Films that contain oxygen and their calculated ionisation energy, band gap and electron affinity

Listed below are the calculated ionisation energy, band gap and electron affinity of 15 films that contain oxygen. All values come from HSEsol calculations carried out in VASP. The structures entering these calculations were taken from an earlier relaxation with PBEsol.

| crystal | crystal structure | film | ionisation energy (eV) | band gap (eV) | electron affinity (eV) |
|---|---|---|---|---|---|
| Al2O3(0001) | R-3c | 6.5 Å | 8.43 | 6.782 | 1.6 |
| HfTiO4(010) | P2_1/m | 5.8 Å | 8.76 | 5.763 | 3.0 |
| SiO2(0001) | P3_121 | 12.7 Å | 9.66 | 5.369 | 4.3 |
| HfO2(010) | Pca2_1 | 10.0 Å | 8.23 | 5.048 | 3.2 |
| TiO2(10-11) | P6_222 | 7.8 Å | 9.03 | 5.011 | 4.0 |
| ZrO2(100) | – | 7 Å, O at the surface | 6.96 | 4.984 | 2.0 |
| MgGeO3(0001) | R-3 | 4.6 Å | 6.28 | 4.846 | 1.4 |
| TaInO4(001) | P2/c | 5.2 Å | 8.12 | 4.387 | 3.7 |
| Sr2TiO4(001) | I4/mmm | 6.3 Å | 5.03 | 3.418 | 1.6 |
| BaZnSO(100) | Cmcm | 9.8 Å | 5.33 | 3.211 | 2.1 |
| MgZn3O4(11-20) | R3m | 8.1 Å | 6.95 | 3.160 | 3.8 |
| YCuSO(11-20) | R3m | 5.7 Å | 4.59 | 2.485 | 2.1 |
| Ba2SO(11-20) | R-3m | 6.2 Å | 4.20 | 2.466 | 1.7 |
| ScInCu2O4(010) | C2/m | 6.5 Å | 5.42 | 2.092 | 3.3 |
| Cu2O(111) | Pn-3m | 9.8 Å | 5.80 | 1.919 | 3.9 |

On the whole, a larger band gap goes together with a higher ionisation energy in this table. One exception concerns Sr2TiO4(001) and Cu2O(111). The band gap is larger for Sr2TiO4(001) (3.418 eV) than for Cu2O(111) (1.919 eV), while the ionisation energy of Sr2TiO4(001), at 5.03 eV, is lower than that of Cu2O(111), at 5.80 eV. For the 3 crystals that contain copper, the band gap averages 2.165 eV. The other crystals average 4.537 eV. The band gap ranges from 1.919 eV for Cu2O(111) to 6.782 eV for Al2O3(0001).